Calculated values of the density of states near the Fermi level and surface energy for 13 films with (001) faces are collected in the table. The calculations used r2SCAN in VASP.

| crystal | crystal structure | film | DOS within 0.2 eV of the Fermi level (states/eV per atom) | surface energy (J/m²) |
|---|---|---|---|---|
| Al(001) | fcc | 6.0 Å | 0.4 | 1.137 |
| HfGe2(001) | Cmcm | 3.8 Å | 0.6 | 1.277 |
| Y(001) | fcc | 14.9 Å | 2.0 | 1.001 |
| Ba2MoO4(001) | I4/mmm | 6.7 Å | 0.5 | 0.506 |
| Ti2NbWO8(001) | Immm | 6.8 Å | 0.9 | 0.901 |
| Ta3Si5Ge(001) | C2 | 19.8 Å | 0.5 | 2.493 |
| MoB(001) | Cmcm | 9.2 Å | 0.6 | 3.583 |
| Ti2AlO5(001) | Cmcm | 14.5 Å | 0.5 | 1.639 |
| Zr(001) | fcc | 6.7 Å | 1.9 | 1.509 |
| Mo(001) | bcc | 9.4 Å | 1.0 | 3.436 |
| RuO2(001) | rutile | 7.7 Å | 0.5 | 2.051 |
| ThN(001) | rock salt | 12.8 Å | 0.4 | 1.302 |
| InN(001) | rock salt | 4.7 Å | 0.1 | 0.983 |

The surface energy ranges from 0.506 J/m² for Ba2MoO4(001) to 3.583 J/m² for MoB(001). In this table, no clear link between the surface energy and the density of states near the Fermi level can be seen.